In a series of CP2K calculations with PBE, the maximum atomic spin moment and minimum direct gap were determined for 8 crystals that contain iron, and the table summarizes the outcome. The structures used here were not relaxed in the present calculations but had previously been relaxed with PBEsol. The mean atomic mass in the table is not a result of the calculations but follows directly from the chemical formula.

\begin{tabular}{lrrrr}
\hline
crystal & structure & max. spin moment of an atom (μB) & minimum direct gap (eV) & mean atomic mass (u) \\
\hline
BaHfFe2O6 & R3 & 3.9 & 1.17 & 52.35 \\
BaZrFe2O6 & R3 & 3.9 & 1.17 & 43.62 \\
LaAlFe2O6 & R3 & 3.9 & 0.91 & 37.36 \\
ZrFe2PbO6 & R3 & 3.9 & 1.04 & 50.61 \\
KFeTe2 & C2/c & 3.0 & 0.38 & 87.54 \\
FeF2 & rutile & 3.8 & 0.63 & 31.28 \\
KFeS2 & C2/c & 2.8 & 0.83 & 39.77 \\
GaFeO3 & R-3 & 4.1 & 1.04 & 34.71 \\
\hline
\end{tabular}

On the whole, the maximum atomic spin moment is larger where the minimum direct gap is larger, even if not every pair of crystals follows this pattern. An exception to the trend appears when BaHfFe2O6 is compared with GaFeO3. The minimum direct gap of BaHfFe2O6, 1.17 eV, is larger than that of GaFeO3, 1.04 eV, and still its maximum atomic spin moment is smaller, 3.9 μB against 4.1 μB.